# Table: minimum direct gaps of crystals of two elements

Here are minimum direct gaps for 7 crystals of two elements. None of these are measured. They were calculated with LDA in Elk. The structures used here come from an earlier relaxation with PBE. The mean atomic mass is not a calculated result. It follows from the formula.

```
crystal,mean atomic mass (u),minimum direct gap (eV)
AlP (wurtzite),29.0,2.203
BP (wurtzite),20.9,2.716
InP (wurtzite),72.9,0.270
Cu2O (Pn-3m),47.7,0.475
GaP (wurtzite),50.3,1.114
GeTe (rock salt),100.1,0.431
ZnO (wurtzite),40.7,0.667
```

BP has the largest minimum direct gap, at 2.716 eV. InP has the smallest, at 0.270 eV. There is a tendency here. A larger minimum direct gap mostly means a lower mean atomic mass. The tendency does not hold for GaP and Cu2O. The minimum direct gap is 1.114 eV for GaP and 0.475 eV for Cu2O. The mean atomic mass is 50.3 u for GaP and 47.7 u for Cu2O, so higher for GaP. Group the crystals. 4 of them contain phosphorus, with a mean minimum direct gap of 1.576 eV. The others give a mean of 0.524 eV.